**Crystals that contain tellurium, with calculated volume per atom and formation energy**

Values of volume per atom and formation energy for 10 crystals that contain tellurium. They were calculated in UPET with PET-MAD-S 1.6. Unlike the other columns, the mean atomic mass is derived from the formula.

| crystal | structure | volume per atom (Å³) | formation energy (eV/atom) | mean atomic mass (u) |
|---|---|---|---|---|
| Mg3TeS2 | P31m | 25.9 | −1.439 | 44 |
| Mg2Zn2Te3S | Pmm2 | 28.3 | −0.920 | 74 |
| Na2Ga2Te3Se | Fmm2 | 27.6 | −0.794 | 81 |
| Cd5Te2Se2S | R3m | 30.5 | −0.675 | 101 |
| TiRuTe | half-Heusler | 19.0 | −0.668 | 92 |
| Pb10Te5SeS4 | Cmmm | 31.4 | −0.560 | 146 |
| Pb4Te3Se | Pm-3m | 33.9 | −0.541 | 161 |
| Cd3PbTe2Se2 | R3m | 27.1 | −0.535 | 120 |
| ZnCdSn6Te8 | I4/mmm | 30.9 | −0.276 | 119 |
| BiSbTe4 | P-6m2 | 32.8 | 0.051 | 140 |

- The volume per atom of Pb4Te3Se is 33.9 Å³, the largest here. The volume per atom of TiRuTe is 19.0 Å³, the smallest here.
- There is a tendency here. Crystals with a larger volume per atom usually have a higher mean atomic mass.
- An example that breaks the trend is Mg2Zn2Te3S, whose volume per atom of 28.3 Å³ is larger than the 19.0 Å³ of TiRuTe, but whose mean atomic mass of 74 u is lower than the 92 u of TiRuTe.